Below are 10 crystals that contain phosphorus with their band gap and effective electron mass. The values were calculated with r2SCAN+D3(BJ), using GPAW. Structure relaxation was done earlier, with PBEsol.

| crystal | structure | band gap (eV) | electron mass (mₑ) |
|---|---|---|---|
| InBAsP | Pmn2_1 | 0.43 | 0.348 |
| AlGa5P6 | P3m1 | 1.87 | 0.334 |
| KAg2PS4 | I-42m | 1.71 | 0.259 |
| Al6SbAs3P2 | Cm | 1.15 | 0.328 |
| Al3AsP2 | P3m1 | 1.68 | 0.324 |
| ZnGeP2 | I-42d | 1.40 | 0.363 |
| Al6PN5 | Cm | 1.13 | 0.301 |
| AlGa7As5P3 | Cm | 1.47 | 0.123 |
| Al3Ga3As4P2 | Cm | 1.73 | 0.190 |
| Na6BiP | P-6m2 | 0.37 | 0.074 |

The effective electron mass does not follow the band gap in any clear way in this set. Averaged over the 3 crystals that contain gallium, the band gap is 1.69 eV, against 1.12 eV for the rest. The band gap is largest for AlGa5P6 (1.87 eV) and smallest for Na6BiP (0.37 eV).